Table 1 lists the density of states near the Fermi level, band gap and mean nearest-neighbour distance of 11 crystals that contain sulfur. I calculated all values with PBEsol in GPAW 26.7.0. As is common for PBEsol, the calculated band gaps are expected to be smaller than measured ones.

```
crystal	structure	DOS within 0.2 eV of the Fermi level (states/eV per atom)	band gap (eV)	mean nearest-neighbour distance (Å)
MnCr3S4	P2/m	0.83	0.0	2.3709
NiCu2PbS4	I-4	0.69	0.0	2.2528
TiMoS4	Cmmm	0.67	0.0	2.3517
NiCuSe2S2	P2/m	0.54	0.0	2.2885
Al3S2	R32	0.38	0.0	2.3699
La2ZrCuS6	Fm-3m	0.29	0.0	2.5124
Na6CS	R-3m	0.16	0.0	2.7047
TiCdSO2	P4/mmm	0.13	0.0	2.1721
NaS3N	R-3c	0.11	0.0	1.9139
Ge3SnS4	Pmmm	0.04	0.0	2.6817
Ge4TeSe2S	Pmm2	0.02	0.0	2.6559
```

Of the crystals in the table, Na6CS has the largest mean nearest-neighbour distance, 2.7047 Å, and NaS3N has the smallest, 1.9139 Å. I see no systematic connection between the mean nearest-neighbour distance and the density of states near the Fermi level in these data.